Calculations with PBE in CP2K 2026.2 provided the work function and density of states near the Fermi level of 8 films that contain tungsten, which are summarized in the table below. These calculations start from structures that had previously been relaxed with LDA.

| crystal | crystal structure | film | work function (eV) | DOS within 0.2 eV of the Fermi level (states/eV per atom) |
|---|---|---|---|---|
| TiTaW2(010) | Cmm2 | 9.0 Å | 4.74 | 1.206 |
| TaW(100) | Cmmm | 9.6 Å | 3.96 | 1.167 |
| WMo2(10-10) | CdI2 type | 7.6 Å | 4.13 | 0.855 |
| W4P3N(100) | – | 11 Å, N at the surface | 4.68 | 0.601 |
| RuWN2(11-20) | P3m1 | 7.1 Å | 4.55 | 0.562 |
| NbWB2(010) | Amm2 | 6.4 Å | 4.42 | 0.479 |
| W4SbP3(100) | – | 11 Å, Sb at the surface | 4.65 | 0.419 |
| Ti5WC6(100) | C2/m | 12.8 Å | 4.01 | 0.228 |

For these crystals, knowing the work function says little about the density of states near the Fermi level. At the upper end of the density of states near the Fermi level column stands TiTaW2(010) with 1.206 states/eV per atom. At the lower end stands Ti5WC6(100) with 0.228 states/eV per atom.